For each of 9 crystals of space group Fm-3m, the elastic constant C12, Debye temperature and volume per atom were calculated with PBE using CP2K 2026.2 and are given in the table below.

```
crystal    C12 (GPa)  elastic Debye temperature (K)  volume per atom (Å³)
RbKCu2F6       52.50                         373.96                14.032
Ba2TiSnO6      85.78                         526.59                14.075
Ba2TiPbO6      71.74                         454.44                14.868
Ba2HfPbO6      67.27                         419.24                15.679
Mg7Nb          38.37                         397.18                21.750
Ba2HfTiS6      68.98                         252.85                23.978
Sr6SnPbO2      20.85                         277.52                28.608
Cs2WCl6         6.29                         111.86                33.235
Rb2TeBr6        6.94                         111.95                38.216
```

Of all entries, Rb2TeBr6 has the largest volume per atom (38.216 Å³). The smallest belongs to RbKCu2F6 (14.032 Å³). Crystals with a larger volume per atom mostly have a lower Debye temperature. Ba2TiPbO6 departs from the tendency relative to RbKCu2F6: a larger volume per atom (14.868 Å³ against 14.032 Å³) with a higher Debye temperature (454.44 K against 373.96 K). PBE usually gives volumes slightly larger than measured, and so densities slightly too low. The calculations do not address whether these crystals can all be made. Some have not been made.